# Elastic constant C44, elastic constant C33 and Young's modulus of crystals that contain molybdenum

For 6 crystals that contain molybdenum, we calculated the elastic constant C44, elastic constant C33 and Young's modulus. The calculations used PET-OMAD-S+D3(BJ) and were carried out in UPET.

\begin{tabular}{lrrrr}
\hline
crystal & structure & C44 (GPa) & C33 (GPa) & Young's modulus (GPa) \\
\hline
WMoTe2S2 & P-6m2 & 31.62 & 112 & 121.36 \\
WMo3S8 & P-6m2 & 26.27 & 102 & 128.53 \\
W2Mo2TeS7 & P3m1 & 26.72 & 101 & 124.98 \\
W2Mo2TeSe6S & P3m1 & 28.25 & 97 & 116.13 \\
Mo4TeSe3S4 & P3m1 & 26.27 & 95 & 115.51 \\
Mo2TeSe2S & R3m & 28.91 & 88 & 109.45 \\
\hline
\end{tabular}

- The Young's modulus is highest for WMo3S8 (128.53 GPa) and lowest for Mo2TeSe2S (109.45 GPa).
- There is a clear tendency here. The elastic constant C33 is usually higher when the Young's modulus is higher.
- WMo3S8 and WMoTe2S2 break the pattern. The Young's modulus of WMo3S8, 128.53 GPa, is higher than the 121.36 GPa of WMoTe2S2. Even so, its elastic constant C33 is lower: 102 GPa against 112 GPa.
- On average, the Young's modulus is 113.70 GPa for the 3 crystals that contain selenium. For the rest, it is 124.96 GPa.